The table below lists the distance to the site's neighbours and change in volume per atom of 20 point defects in crystals that contain niobium. All values were calculated with PET-OMat-S in UPET.

```
crystal     crystal structure                                           defect  mean distance to neighbours (Å)  change in volume (%)
Ta2NbN3                 P-62c                                            25% V                            2.137                  -2.9
Nb4InC3              P6_3/mmc                                           25% Zn                            3.040                  -1.1
Nb3Al                   Pm-3n                       Fe-doped, cell of 32 atoms                            2.853                  -0.9
Nb2C                CdI2 type                        W-doped, cell of 27 atoms                            2.151                  -0.7
NbN                    I4_1md                       Ti-doped, cell of 36 atoms                            2.235                  -0.6
Ta3Nb2C5                 C2/m                                          11.1% W                            2.221                  -0.5
Ba2NbFeO6               Fm-3m                       Ta-doped, cell of 40 atoms                            2.017                  -0.1
Nb2AlCu                  Pmmm  25% Ga, −0.5% biaxial strain in the (001) plane                            2.825                   0.0
LiNbO3                    R3c                       Ga-doped, cell of 40 atoms                            2.041                   0.0
ScNb3Re2                 Imm2                       Zr-doped, cell of 36 atoms                            3.198                   0.1
TaNbP2                     Cm                       Si-doped, cell of 36 atoms                            2.579                   0.3
TaNb2N3                 P-6m2                                          8.33% C                            2.239                   0.4
ZrNbCN                   P3m1                                            25% O                            2.350                   0.5
Hf2Ta2NbC5               C2/m                        B-doped, cell of 30 atoms                            2.286                   0.6
NbFeCo3Cu3              P-4m2                                         8.33% Zn                            2.657                   1.2
Y2Nb2SeSN4              P-6m2                                            25% C                            2.151                   1.4
TaNb4N5                 P-6m2                        S-doped, cell of 40 atoms                            2.365                   2.1
Ta2Nb2CN3                  Cm                                         12.5% Bi                            2.418                   2.8
NbAlO4                   C2/m                       Sn-doped, cell of 36 atoms                            2.061                   3.0
TaNbCN                    P-6                                          16.7% P                            2.394                   3.7
```

The distance to the site's neighbours ranges from 2.017 Å for Ta-doped Ba2NbFeO6 to 3.198 Å for Zr-doped ScNb3Re2. The distance to the site's neighbours does not follow the change in volume per atom in any evident way. Among the 3 entries that contain oxygen, the mean distance to the site's neighbours is 2.040 Å. Among the other entries, it is 2.476 Å.